Band gap and effective electron mass of crystals of four elements

The table lists the band gap and effective electron mass of 10 crystals of four elements, calculated with LDA in GPAW. Relaxed structures from r2SCAN+rVV10 served as input for the calculations reported here. The mean atomic mass is not a calculated result but follows directly from the chemical formula.

| crystal | band gap (eV) | mean atomic mass (u) | electron mass (mₑ) |
|---|---|---|---|
| Ge4TeSe2S (Pm) | 0.7 | 76 | 0.33 |
| GeBi3SbTe7 (P3m1) | 0.4 | 143 | 0.11 |
| Ge2BiSbTe5 (P3m1) | 0.5 | 124 | 0.09 |
| ScPbPI2 (P-6m2) | 0.9 | 107 | 0.88 |
| Ge3SnTeSe3 (Pm) | 0.5 | 88 | 0.42 |
| GeSnSeS (Pm) | 0.7 | 76 | 0.31 |
| HfPt2SnS8 (P2/m) | 0.8 | 79 | 0.44 |
| YPbPI2 (P-6m2) | 0.8 | 116 | 1.07 |
| GeSnBi4Te8 (C2/m) | 0.5 | 146 | 0.13 |
| MgZrGe2O5 (P3m1) | 0.9 | 38 | 0.70 |

A tendency is seen for the effective electron mass to be larger where the band gap is larger. Against this tendency, the effective electron mass of GeSnSeS (0.31 mₑ) is smaller than that of Ge3SnTeSe3 (0.42 mₑ), even though the band gap of GeSnSeS (0.7 eV) is larger than that of Ge3SnTeSe3 (0.5 eV). The average effective electron mass differs between the 7 crystals that contain germanium (0.30 mₑ) and the rest of the table (0.80 mₑ).